Here you will find 10 crystals of space group I4/mmm, each with its minimum direct gap and effective electron mass. None of these values are measured. They come from LAK calculations run in VASP.

```
crystal  minimum direct gap (eV)  electron mass (mₑ)
Rb2HgF4                      3.9                0.59
K2CdH4                       3.5                0.43
K2ZnH4                       3.3                0.40
La2MgO4                      3.1                0.57
NaAgS                        2.9                0.46
BaO2                         2.8                0.58
ZrPb2O4                      2.4                0.43
Sc2TeO2                      2.1                1.37
NaAgO                        1.7                0.58
Bi2SeO2                      1.7                0.20
```

In this table the minimum direct gap and the effective electron mass show no clear relation. The mean minimum direct gap is 2.3 eV among the 6 crystals that contain oxygen and 3.4 eV among the others.